### Calculated Fermi velocity, formation energy and density of states near the Fermi level of crystals of space group Immm

Calculations with PBE in CP2K 2026.2 give the Fermi velocity, formation energy and density of states near the Fermi level of the 10 crystals of space group Immm listed in the table below. Unlike the other columns, the mean atomic mass is not calculated but follows from the formula alone.

```
crystal,mean atomic mass (u),mean Fermi velocity (×10⁵ m/s),formation energy (eV/atom),DOS within 0.2 eV of the Fermi level (states/eV per atom)
Pd2Pt,136.0,2.78,-0.0098,2.07
AlMo3,78.7,3.76,-0.1042,0.76
VPt2,147.0,4.51,-0.5601,0.71
Pt2Mo,162.0,5.10,-0.3845,0.64
NbPt2,161.0,6.04,-0.7103,0.56
InAgBi2,160.2,8.94,0.1016,0.49
AgAuBi2,180.7,7.75,0.0824,0.45
ZrTaSi2,82.1,6.19,-0.3764,0.45
Cu2Pt,107.4,6.27,-0.1127,0.43
CuAgBi2,147.3,8.18,0.1704,0.42
```

As a broad tendency, the crystals with the higher Fermi velocity are those with the lower density of states near the Fermi level, but the tendency admits exceptions. Exceptions exist, and InAgBi2 and Cu2Pt provide one. Although InAgBi2 has the higher Fermi velocity of the two, 8.94 ×10⁵ m/s against 6.27 ×10⁵ m/s, its density of states near the Fermi level of 0.49 states/eV per atom is higher than that of Cu2Pt, 0.43 states/eV per atom. The density of states near the Fermi level spans a range from 0.42 states/eV per atom for CuAgBi2 up to 2.07 states/eV per atom for Pd2Pt.